**Point defects in crystals that contain lead: density of states near the Fermi level and defect formation energy**

The following density of states near the Fermi level and defect formation energy values were obtained from Quantum ESPRESSO 7.5 calculations with PBE. The set comprised 7 point defects in crystals that contain lead.

| crystal | crystal structure | defect | DOS within 0.4 eV of the Fermi level (states/eV per atom) | defect formation energy (eV) |
|---|---|---|---|---|
| Ag5Pb2O6 | P-31m | Ag vacancy (6-fold site), cell of 25 atoms | 0.096 | 0.448 |
| Ba5Al5Pb | P-6m2 | Pb interstitial, cell of 34 atoms | 0.471 | 0.805 |
| Si2Ge3Pb | P3m1 | Ge interstitial, cell of 25 atoms | 0.217 | 0.878 |
| RhPb2 | I4/mcm | Pb-on-Rh antisite, cell of 24 atoms | 0.578 | 1.689 |
| KPb2 | cubic Laves | Pb interstitial, cell of 25 atoms | 0.449 | 1.747 |
| Au4PbBi | F-43m | Pb interstitial, cell of 25 atoms | 0.303 | 2.223 |
| Si4Ge6SnPb | Pm | Pb interstitial, cell of 25 atoms | 0.221 | 3.209 |

Sorting the entries by density of states near the Fermi level did not bring any order into the defect formation energy. The Pb-on-Rh antisite in RhPb2 came out with the highest density of states near the Fermi level, 0.578 states/eV per atom. At the other end, the Ag vacancy in Ag5Pb2O6 gave 0.096 states/eV per atom. A pair with almost equal density of states near the Fermi level but distinct defect formation energy was the Ge interstitial in Si2Ge3Pb and the Pb interstitial in Si4Ge6SnPb: 0.217 states/eV per atom and 0.221 states/eV per atom, against 0.878 eV and 3.209 eV. Only neutral defects were considered. The energies given assumed that atoms were exchanged with the pure elements.